Substitution energy, distance to the site's neighbours and change in volume per atom in a set of point defects in crystals that contain nickel

Below you'll find substitution energy, distance to the site's neighbours and change in volume per atom of 10 point defects in crystals that contain nickel, as calculated with MACE-MPA-0 in MACE.

| crystal | crystal structure | defect | substitution energy (eV) | mean distance to neighbours (Å) | change in volume (%) |
|---|---|---|---|---|---|
| CrNiAs | P-62m | Si-doped, cell of 27 atoms | -0.697 | 2.390 | -1.36 |
| Ni4Pt4Si5Ge3 | Pm | Co-doped, cell of 32 atoms | -0.120 | 2.572 | -0.23 |
| Al2Ni3 | P4/mmm | Co-doped, cell of 40 atoms | 0.310 | 2.618 | -0.03 |
| Mn2Ni3Pd3 | P-4m2 | Ti-doped, cell of 32 atoms | -1.607 | 2.702 | 0.08 |
| CoNi2Si6 | Immm | Fe-doped, cell of 36 atoms | 0.536 | 2.324 | 0.13 |
| CoNi3Si8 | Pmmm | Mn-doped, cell of 24 atoms | 0.378 | 2.352 | 0.18 |
| Al3Ni | Cmmm | Ge-doped, cell of 32 atoms | 0.461 | 2.730 | 0.33 |
| NiPdPt2Si4 | Pm | Cu-doped, cell of 32 atoms | 1.233 | 2.606 | 0.51 |
| CaMgNi4 | F-43m | Cd-doped, cell of 24 atoms | 0.291 | 2.952 | 0.70 |
| HfNi2Si2 | I4/mmm | Au-doped, cell of 25 atoms | 1.539 | 2.434 | 2.40 |

Au-doped HfNi2Si2 has the highest substitution energy here (1.539 eV), and Ti-doped Mn2Ni3Pd3 the lowest (-1.607 eV). By and large, the substitution energy is higher for crystals whose change in volume per atom is larger. An exception shows up with Cd-doped CaMgNi4, whose change in volume per atom of 0.70 % is larger than that of Fe-doped CoNi2Si6 (0.13 %). Its substitution energy, 0.291 eV, is nonetheless lower than the 0.536 eV of Fe-doped CoNi2Si6. Splitting the table, the 5 crystals that contain silicon average 0.713 eV in substitution energy, and the others -0.248 eV. Defect energies are for the neutral state, taking the pure elements as the source and sink of atoms.